### Results on density and volume per atom for crystals of three elements

Calculations with VASP 6.6.1 at the PBE level have now been completed for 13 crystals of three elements, and the table gives their density and volume per atom.

```
crystal          structure  density (g/cm³)  volume per atom (Å³)
CsMoPb4              P-3m1              9.7                  30.1
LaSc2F              P4/mmm              4.1                  24.9
HfW2Te2               P4mm             11.2                  23.8
TaSiO4               P-43m              6.4                  11.8
TiPdSe2             P4/mmm              7.7                  16.8
SnPb5Se6                Pm              7.6                  29.8
ZrHfS3                P4mm              5.9                  20.6
ZrAg4Se3            P4/mmm              7.6                  20.9
CdSb2O4              P-3m1              5.8                  17.0
In2WSe3             P6/mmm              6.7                  26.8
Sc2Ga5As            P4/nmm              5.8                  18.4
LiTaS3    cubic perovskite              4.2                  22.4
La3AlN4               P3m1              5.3                  19.4
```

- No clear connection between volume per atom and density appears in these results.
- Density is the mean atomic mass divided by the volume per atom. With the mass in u and the volume in Å³, multiplying by 1.6605 gives g/cm³.
- Ranked by density, HfW2Te2 stands at the top with 11.2 g/cm³ and LaSc2F at the bottom with 4.1 g/cm³.